The minimum direct gap, effective hole mass and effective electron mass of crystals of space group Cm

The 15 crystals of space group Cm in the table below are compared by their minimum direct gap, effective hole mass and effective electron mass. Every entry is a calculated value, obtained with PBEsol as implemented in VASP 6.6.1.

\begin{tabular}{lrrr}
\hline
crystal & minimum direct gap (eV) & hole mass (mₑ) & electron mass (mₑ) \\
\hline
LuAl2InO6 & 3.193 & 3.36 & 0.343 \\
BaSr3Si4N8 & 2.761 & 0.82 & 0.416 \\
YAl2GaN4 & 2.658 & 1.73 & 0.242 \\
ScAlIn2N4 & 1.892 & 0.66 & 0.191 \\
Mg3Cd4Te6Se & 1.203 & 0.27 & 0.116 \\
Y2Sc2GaN5 & 1.083 & 0.62 & 0.312 \\
Ga2InP3 & 1.054 & 0.23 & 0.181 \\
AlGa5As3P3 & 1.035 & 0.17 & 0.104 \\
MgZn4O5 & 1.032 & 0.56 & 0.182 \\
AlGa7As5P3 & 0.909 & 0.15 & 0.080 \\
Al3In3As4P2 & 0.877 & 0.16 & 0.072 \\
Mg2ZnHgTe4 & 0.875 & 0.28 & 0.096 \\
Al2InSb3 & 0.632 & 0.14 & 0.144 \\
Al2In3As5 & 0.407 & 0.08 & 0.035 \\
CsAuBr2Cl & 0.346 & 0.11 & 0.115 \\
\hline
\end{tabular}

Broadly speaking, effective hole mass and effective electron mass increase together in this table. The trend fails for Mg2ZnHgTe4 against Al2InSb3: Mg2ZnHgTe4 leads in effective hole mass (0.28 mₑ against 0.14 mₑ), but its effective electron mass is smaller (0.096 mₑ against 0.144 mₑ). The comparison of Al3In3As4P2 with CsAuBr2Cl yields a further exception. Here Al3In3As4P2 shows the larger effective hole mass, 0.16 mₑ against 0.11 mₑ for CsAuBr2Cl, and still its effective electron mass is smaller, namely 0.072 mₑ rather than 0.115 mₑ.